## Worked example: density, minimum direct gap and Young's modulus of crystals of three elements

Using VASP with HSE06+D3, density, minimum direct gap and Young's modulus were computed for 9 crystals of three elements, and these values make up the table below. The mean atomic mass is not a calculated result: it follows directly from the formula.

```
crystal  structure  density (g/cm³)  minimum direct gap (eV)  mean atomic mass (u)  Young's modulus (GPa)
CSO            R3m              1.5                    6.372                    20                   6.59
SeCO           R3m              2.3                    5.476                    36                   6.47
TeCO           R3m              2.9                    4.150                    52                   6.45
Al2SeS          Cm              2.7                    3.208                    41                  29.06
Al2TeSe       P3m1              3.8                    2.302                    65                  33.13
ScSiSe3      P-31m              4.1                    2.012                    62                  37.43
ScSiS3       P-31m              2.6                    1.992                    34                  40.18
ScSiTe3      P-31m              4.9                    1.668                    91                  33.43
Ga2TeSe       P3m1              5.1                    1.323                    87                  37.06
```

The Young's modulus ranges from 6.45 GPa for TeCO up to 40.18 GPa for ScSiS3. Next, set minimum direct gap against Young's modulus. On the whole, the crystals with a larger minimum direct gap are those with a lower Young's modulus. Compare CSO with TeCO. With 6.372 eV against 4.150 eV, CSO has the larger minimum direct gap, and still its Young's modulus is higher: 6.59 GPa against 6.45 GPa. The 3 crystals that contain oxygen have a mean Young's modulus of 6.50 GPa. The others average 35.05 GPa.